Table of substitution energy and maximum gap near the Fermi level for point defects in crystals that contain tin

I calculated the substitution energy and maximum gap near the Fermi level of 11 point defects in crystals that contain tin with PBE, using GPAW 26.7.0, and the table lists the results.

```
crystal     crystal structure                      defect  substitution energy (eV)  max. gap near the Fermi level (eV)
HfSi2SnO8                Cmm2  Cl-doped, cell of 24 atoms                       3.8                                1.01
Si5SnC6                    Cm   P-doped, cell of 24 atoms                       2.5                                1.68
Li2ZnSnSe4                I-4  Bi-doped, cell of 32 atoms                       2.1                                0.97
HfNiSn           half-Heusler  In-doped, cell of 24 atoms                       1.1                                0.37
Sn2SeS3                  Ima2  Bi-doped, cell of 24 atoms                       0.9                                0.25
ZnCdSn2O6                  R3  In-doped, cell of 40 atoms                       0.0                                0.90
Cu2ZnSnS4                 I-4  In-doped, cell of 32 atoms                      -0.3                                0.27
Ba2TiSnO6                Pmm2   F-doped, cell of 40 atoms                      -0.5                                1.61
Si3SnC4                  P3m1   N-doped, cell of 32 atoms                      -0.6                                0.77
Si2GeSn3N8                 Pm  Nb-doped, cell of 28 atoms                      -1.8                                1.40
Cs2SnI6                 Fm-3m  Ti-doped, cell of 36 atoms                      -2.0                                0.42
```

I find no clear connection between maximum gap near the Fermi level and substitution energy among these crystals. I find the highest substitution energy for Cl-doped HfSi2SnO8 and the lowest for Ti-doped Cs2SnI6, at 3.8 eV and -2.0 eV respectively.

I treat the defects as neutral and take their energies for atoms exchanged with the pure elements.